Computed minimum direct gap and effective electron mass for crystals that contain aluminium

Each row of the table is one of 13 crystals that contain aluminium. The columns give the minimum direct gap and effective electron mass. These are results of LDA calculations in FLEUR MaX-R8.1. The structures used here come from an earlier relaxation with PBE.

```
crystal             minimum direct gap (eV)  electron mass (mₑ)
Al3SbAs2 (P3m1)                         0.4                0.08
LaLuAl2O6 (I-42m)                       3.8                0.73
AlGa2N3 (P-3m1)                         2.2                0.27
Al2O3 (R-3c)                            5.8                0.38
ScAlN2 (P-4m2)                          2.8                0.62
AlInO3 (R3c)                            2.2                0.27
GaAlAs2 (P-4m2)                         0.6                0.05
La2AlGaO6 (R-3)                         4.3                1.95
AlInO3 (R3m)                            2.2                0.25
BaZrAl2O6 (P4/mmm)                      2.1                0.61
ScAlAg2O4 (P-3m1)                       2.1                0.47
Al2SbAs (P-4m2)                         0.6                0.09
LaAl2BiO6 (Imm2)                        3.1                0.36
```

The minimum direct gap and the effective electron mass tend to rise together. There may be exceptions. An exception is Al2O3. Its minimum direct gap of 5.8 eV is larger than the 2.8 eV of ScAlN2. Its effective electron mass of 0.38 mₑ is smaller than the 0.62 mₑ of ScAlN2. The mean effective electron mass is 1.01 mₑ for the 3 crystals that contain lanthanum. It is 0.31 mₑ for the others. No crystal in the table has an effective electron mass above that of La2AlGaO6, which is 1.95 mₑ. No crystal has one below that of GaAlAs2, which is 0.05 mₑ.